The band gap, elastic constant C33 and longitudinal speed of sound of crystals of four elements

For 9 crystals of four elements we have calculated the band gap, elastic constant C33 and longitudinal speed of sound with r2SCAN+rVV10, using the unnamed plane-wave code, and the results are collected in the following table.

| crystal | structure | band gap (eV) | C33 (GPa) | longitudinal speed of sound (km/s) |
|---|---|---|---|---|
| YSc2AlO6 | R3 | 4.961 | 266.8 | 8.31 |
| MgZnGe2O6 | R3 | 3.831 | 300.5 | 7.48 |
| ZrTiSn2O6 | R3m | 2.319 | 161.9 | 5.66 |
| ScAlCu2O4 | P-3m1 | 2.204 | 498.9 | 7.13 |
| HfAl2SnO6 | P4/mmm | 1.843 | 365.9 | 7.32 |
| Ba3BPO3 | P6_3/mmc | 1.682 | 60.8 | 4.42 |
| Sr2CuTeO6 | I4/m | 0.779 | 164.7 | 5.90 |
| GeSn2Se2S | P3m1 | 0.288 | 36.4 | 3.50 |
| Li2MnCoP2 | P-4m2 | 0.000 | 123.4 | 6.29 |

The longitudinal speed of sound spans a range from 3.50 km/s for GeSn2Se2S up to 8.31 km/s for YSc2AlO6. As a broad tendency, the crystals with the higher elastic constant C33 are also those with the higher longitudinal speed of sound, but the tendency admits exceptions.

Compare ScAlCu2O4 with YSc2AlO6. The elastic constant C33 is 498.9 GPa for ScAlCu2O4 and 266.8 GPa for YSc2AlO6, so that of ScAlCu2O4 is higher. Even so, the longitudinal speed of sound of ScAlCu2O4, 7.13 km/s, is lower than that of YSc2AlO6, 8.31 km/s. The 3 crystals that contain aluminium have a mean longitudinal speed of sound of 7.59 km/s, the others one of 5.54 km/s. A word of caution is in order: the calculations do not establish that each of these crystals can be made, and some of them exist only on paper.